Below are the calculated volume per atom, minimum direct gap and density of 10 crystals that contain oxygen. All values come from rev-vdW-DF2 calculations in VASP.

| crystal | structure | volume per atom (Å³) | minimum direct gap (eV) | density (g/cm³) |
|---|---|---|---|---|
| TiGeO4 | P-4m2 | 9.931 | 1.96 | 5.1 |
| Sc2CdSnO6 | P-3m1 | 13.128 | 0.24 | 5.3 |
| SnO2 | P6_3mc | 13.202 | 1.52 | 6.3 |
| WO3 | ReO3 type | 13.977 | 1.50 | 6.9 |
| ZrO2 | I4/m | 14.489 | 4.19 | 4.7 |
| PbZrO3 | Amm2 | 14.654 | 2.87 | 7.9 |
| MgHfGe2O5 | P3m1 | 15.177 | 1.00 | 5.2 |
| CdGe2SnO4 | I4mm | 15.743 | 1.01 | 5.8 |
| NbPb2SbO6 | Pmm2 | 16.275 | 1.15 | 7.4 |
| SnO | P4/nmm | 17.914 | 2.04 | 6.2 |

A plot of the density against the minimum direct gap would show no clear trend for this set. Among these crystals, the minimum direct gap is largest for ZrO2, at 4.19 eV, and smallest for Sc2CdSnO6, at 0.24 eV.